Germanium-doped crystals: distance to the site's neighbours and maximum gap near the Fermi level from calculations

The table below lists 16 germanium-doped crystals with their distance to the site's neighbours and maximum gap near the Fermi level. All of these values come from PBE calculations run in VASP.

| crystal | crystal structure | defect | mean distance to neighbours (Å) | max. gap near the Fermi level (eV) |
|---|---|---|---|---|
| Si3SnC4 | R3m | Ge-doped, cell of 32 atoms | 1.9695 | 0.7 |
| Sb4Te3S3 | – | Ge-doped, sheet, cell of 20 atoms | 2.3615 | 0.7 |
| Al3As2P | P3m1 | Ge-doped, cell of 24 atoms | 2.4971 | 0.7 |
| ScN | zinc blende | Ge-doped, cell of 32 atoms | 2.5724 | 1.1 |
| AlInSbP | R3m | Ge-doped, cell of 28 atoms | 2.5880 | 0.2 |
| InAlSb2 | R3m | Ge-doped, cell of 28 atoms | 2.5659 | 0.2 |
| Al3SbAs2 | Imm2 | Ge-doped, cell of 30 atoms | 2.6341 | 0.6 |
| Al2AsP | R3m | Ge-doped, +1.2% biaxial strain in the (0001) plane, cell of 28 atoms | 2.4711 | 1.2 |
| Al4GaInN6 | P3m1 | Ge-doped, cell of 36 atoms | 1.9339 | 0.8 |
| AlGaInN3 | P3m1 | Ge-doped, cell of 24 atoms | 1.9916 | 0.3 |
| GaP | I-4m2 | Ge-doped, +1.2% biaxial strain in the (001) plane, cell of 32 atoms | 2.4427 | 1.0 |
| Si3N4 | Fd-3m | Ge-doped, cell of 28 atoms | 1.8662 | 3.4 |
| Si4SnC5 | R3m | Ge-doped, cell of 40 atoms | 1.9627 | 1.2 |
| Si3SnO8 | C2/m | Ge-doped, cell of 36 atoms | 1.9039 | 2.7 |
| AlGa4B3N8 | Pmm2 | Ge-doped, cell of 32 atoms | 1.8686 | 2.5 |
| Al3Ga2InN6 | Cm | Ge-doped, cell of 36 atoms | 1.9162 | 1.8 |

Averaged over the 4 crystals that contain silicon, the maximum gap near the Fermi level is 2.0 eV. Over the remaining crystals it is 0.9 eV. As a rough pattern, crystals with a larger maximum gap near the Fermi level tend to have a smaller distance to the site's neighbours, though not every pair follows it. Not every pair fits. For Ge-doped ScN the maximum gap near the Fermi level is 1.1 eV and for Ge-doped AlGaInN3 it is 0.3 eV, so Ge-doped ScN is ahead there. Its distance to the site's neighbours, however, is larger: 2.5724 Å for Ge-doped ScN, 1.9916 Å for Ge-doped AlGaInN3.